**The minimum direct gaps of crystals that contain selenium**

For 10 crystals that contain selenium, we calculated the minimum direct gaps with WC, using PySCF 2.15.1. The results are collected in the table below. The geometries used throughout were relaxed beforehand with PBE+D3(BJ), a different method from the one used for the properties. The mean atomic mass needs no calculation beyond the formula of each crystal.

| crystal | structure | mean atomic mass (u) | minimum direct gap (eV) |
|---|---|---|---|
| WMoSe4 | P-6m2 | 99 | 1.33 |
| MoSe2 | R3m | 85 | 1.55 |
| MoSeS | R3m | 69 | 1.67 |
| WSe2 | P6_3/mmc | 114 | 1.57 |
| Hf5Se8S2 | P3m1 | 106 | 1.09 |
| MoSe2 | P6_3/mmc | 85 | 1.47 |
| W4Se3S5 | P3m1 | 94 | 0.74 |
| Hf5Se8S2 | P-3m1 | 106 | 1.14 |
| HfSe2 | CdI2 type | 112 | 1.36 |
| W2Mo2TeSe7 | P3m1 | 103 | 1.34 |

In this table, the minimum direct gap shows no clear dependence on the mean atomic mass. The minimum direct gap ranges from 0.74 eV for W4Se3S5 to 1.67 eV for MoSeS.